For 8 crystals that contain barium, the longitudinal speed of sound, transverse speed of sound and elastic constant C44 were calculated in MACE at the MACE-MPA-0 level and are listed in the table.

| crystal | structure | longitudinal speed of sound (km/s) | transverse speed of sound (km/s) | C44 (GPa) |
|---|---|---|---|---|
| Ba2O3 | I4_1md | 3.811 | 1.7 | 8 |
| Ba2NbSbO6 | P4/mmm | 5.349 | 3.0 | 44 |
| Ba2LaVCu2O8 | P4/mmm | 5.284 | 3.0 | 43 |
| BaCaHf2O6 | P4/mmm | 6.184 | 3.4 | 66 |
| Ba3PbS4 | Pm-3m | 3.969 | 2.3 | 19 |
| BaSrZr2O6 | Fm-3m | 6.968 | 4.0 | 74 |
| Ba2Ca2BiSbS | I4mm | 3.455 | 2.1 | 13 |
| BaSrGe2O6 | P4/mmm | 6.857 | 4.1 | 140 |

The transverse speed of sound is highest for BaSrGe2O6 and lowest for Ba2O3, with values of 4.1 km/s and 1.7 km/s. The elastic constant C44 mostly follows the transverse speed of sound. A crystal whose transverse speed of sound is higher usually also has a higher elastic constant C44.